Calculations with PBE in VASP gave density, volume per atom and band gap for 8 crystals of space group P4/mmm, as tabulated below. Mean atomic mass comes directly from the chemical formula, not from the calculations.

```
crystal,density (g/cm³),volume per atom (Å³),band gap (eV),mean atomic mass (u)
K2PtBr4,3.91,36.001,1.42,85
Ba2SeS,4.57,35.071,2.10,96
Ge2Sn2Te3Se,6.06,28.941,0.00,106
Zn4Te2SeS,6.13,21.269,0.00,78
DyBi2IO4,8.41,19.042,0.30,96
Sr2LaBiO6,5.85,17.574,0.00,62
ScHfCo2,9.10,15.579,0.00,85
Zr3SnPb2O9,7.19,14.635,2.16,63
```

No clear link between band gap and density appears in these data.